## Crystals that contain titanium: density of states near the Fermi level, mean nearest-neighbour distance and formation energy

Using VASP at the r2SCAN level, the density of states near the Fermi level, mean nearest-neighbour distance and formation energy were obtained for 8 crystals that contain titanium. They are listed below.

```
crystal	structure	DOS within 0.2 eV of the Fermi level (states/eV per atom)	mean nearest-neighbour distance (Å)	formation energy (eV/atom)
TiCr2Ga5	I4/mmm	0.38	2.644	-0.20
TiMoSi3Ge	Amm2	0.39	2.629	-0.32
ZrTi2NbSi4	Pmm2	0.54	2.616	-0.47
TiAl6Ru3	Amm2	0.34	2.567	-0.62
TiTaVSi6	P2	0.28	2.515	-0.47
Ti6BC3	Amm2	0.80	2.160	-0.60
YTiO3	cubic perovskite	0.38	2.092	-3.29
TiVO3	cubic perovskite	0.64	2.064	-2.32
```

Of all the entries, TiCr2Ga5 has the largest mean nearest-neighbour distance, at 2.644 Å. The smallest is that of TiVO3, at 2.064 Å. The mean nearest-neighbour distance and the formation energy tend to rise together. TiAl6Ru3 and TiTaVSi6 go against this: TiAl6Ru3 has the larger mean nearest-neighbour distance (2.567 Å against 2.515 Å), yet its formation energy is lower (-0.62 eV/atom against -0.47 eV/atom).